Log entry: maximum shift of a host atom and defect formation energy of selenium vacancies

Below are the maximum shift of a host atom and defect formation energy for 11 selenium vacancies. I computed every value with MACE-MPA-0+D3(BJ) in MACE 0.3.16.

| crystal | crystal structure | defect | max. shift of a host atom (Å) | defect formation energy (eV) |
|---|---|---|---|---|
| Mo2TeSe2S | P3m1 | Se vacancy (site 2 of 2), cell of 23 atoms | 0.04 | 2.993 |
| Hf2SeS3 | P3m1 | Se vacancy, cell of 23 atoms | 0.12 | 3.142 |
| Sb2Se3 | Pnma | Se vacancy (2-fold site), cell of 39 atoms | 0.20 | 0.765 |
| Hf2Se3S | P3m1 | Se vacancy (site 6 of 6), cell of 35 atoms | 0.27 | 3.097 |
| Bi4Te3Se3 | Pm | Se vacancy (site 6 of 6), cell of 39 atoms | 0.29 | 1.462 |
| HfSe2 | CdI2 type | Se vacancy, +0.8% biaxial strain in the (0001) plane, cell of 26 atoms | 0.29 | 0.795 |
| InSe | P6_3/mmc | Se vacancy, cell of 31 atoms | 0.33 | 1.452 |
| Bi4Se3 | R-3m | Se vacancy (3-fold site), cell of 27 atoms | 0.35 | 1.826 |
| SiSe2 | Ibam | Se vacancy, +1.5% biaxial strain in the (100) plane, cell of 35 atoms | 0.35 | 2.591 |
| Sn4Se3S5 | Cm | Se vacancy (site 2 of 2), cell of 23 atoms | 0.46 | 1.629 |
| BeSe | wurtzite | Se vacancy, −3% biaxial strain in the (0001) plane, cell of 35 atoms | 0.52 | 3.829 |

Of all rows, the Se vacancy in BeSe shows the largest maximum shift of a host atom, at 0.52 Å. The smallest maximum shift of a host atom belongs to the Se vacancy in Mo2TeSe2S, at 0.04 Å. There is no clear trend linking the maximum shift of a host atom to the defect formation energy across these rows.